## Table of minimum direct gap and volume per atom for crystals of four elements

The table lists the minimum direct gap and volume per atom of 13 crystals of four elements, calculated with r2SCAN in VASP. The mean atomic mass was obtained from the formula of each crystal, not calculated.

```
crystal,structure,mean atomic mass (u),minimum direct gap (eV),volume per atom (Å³)
ScZn2Al3O8,Cm,27.5,3.47,10.25
MgSiAs2O8,Amm2,27.5,2.99,11.18
CaVAsO6,Cm,29.1,2.60,14.28
Sc2TiGeO7,Cm,29.3,4.71,12.86
YSc2AlN4,P4/mmm,32.7,0.60,11.74
V2GaInO8,P-1,34.5,2.26,10.46
TiGe2S2O4,P1,35.7,2.68,17.75
LaScZnO4,I4mm,44.7,1.77,12.68
Al3Ga2In2P7,I-4m2,47.6,1.90,21.79
ZnBeSi2As4,I-42m,53.8,0.97,20.10
Sc2In2As3F3,C2,60.1,0.59,21.95
AgHgAsS3,Cc,79.9,1.57,22.69
ZnPb2Te2Se,I4/mmm,135.7,0.71,31.23
```

The volume per atom is largest for ZnPb2Te2Se, at 31.23 Å³, and smallest for ScZn2Al3O8, at 10.25 Å³. The volume per atom is usually larger where the mean atomic mass is higher. The trend does not hold for V2GaInO8 and CaVAsO6, among others: V2GaInO8 has the higher mean atomic mass of the two (34.5 u against 29.1 u) but a smaller volume per atom (10.46 Å³ against 14.28 Å³). The 7 crystals that contain oxygen have a mean volume per atom of 12.78 Å³, the others one of 21.58 Å³. Such calculations leave open whether all of these crystals can be made. Several are so far only on paper.